### Minimum direct gap and effective electron mass for a set of crystals of four elements

We calculated the minimum direct gap and effective electron mass of 10 crystals of four elements with r2SCAN+D4 in VASP, and the table summarizes the results. We took the structures as relaxed with PBE+D3(BJ) and did not relax them again. The mean atomic mass is included for reference. It is fixed by the formula, not computed.

| crystal | minimum direct gap (eV) | mean atomic mass (u) | electron mass (mₑ) |
|---|---|---|---|
| BiSbTe2S (R3m) | 0.685 | 123.6 | 0.387 |
| GaInTeSe (P-6m2) | 0.669 | 97.8 | 0.103 |
| Li2Be2SeC (P4mm) | 2.279 | 20.5 | 0.722 |
| CaCdH4O4 (P2/m) | 3.308 | 22.1 | 0.414 |
| BiSbTeSe2 (R3m) | 0.569 | 123.3 | 0.144 |
| LiAuICl (Pmm2) | 1.587 | 91.6 | 0.300 |
| Bi5SbTe5Se4 (Cm) | 0.317 | 141.4 | 0.190 |
| LuAgH2F2 (R3m) | 3.046 | 53.8 | 0.581 |
| Li2Be2CS (P4mm) | 2.572 | 12.7 | 0.770 |
| Ga3InTeSe3 (P3m1) | 0.761 | 86.1 | 0.118 |

Li2Be2CS has the largest effective electron mass in the table (0.770 mₑ), and GaInTeSe the smallest (0.103 mₑ). The effective electron mass and the minimum direct gap tend to go together in this table: a larger effective electron mass usually comes with a larger minimum direct gap.

Li2Be2SeC and CaCdH4O4 go against this trend. Li2Be2SeC has the larger effective electron mass of the two (0.722 mₑ against 0.414 mₑ), yet its minimum direct gap (2.279 eV) is smaller than that of CaCdH4O4 (3.308 eV). If we separate out the 5 crystals that contain tellurium, their mean effective electron mass comes to 0.188 mₑ, against 0.557 mₑ for the rest. These results do not establish that every crystal listed can be made. Some exist only as computed structures.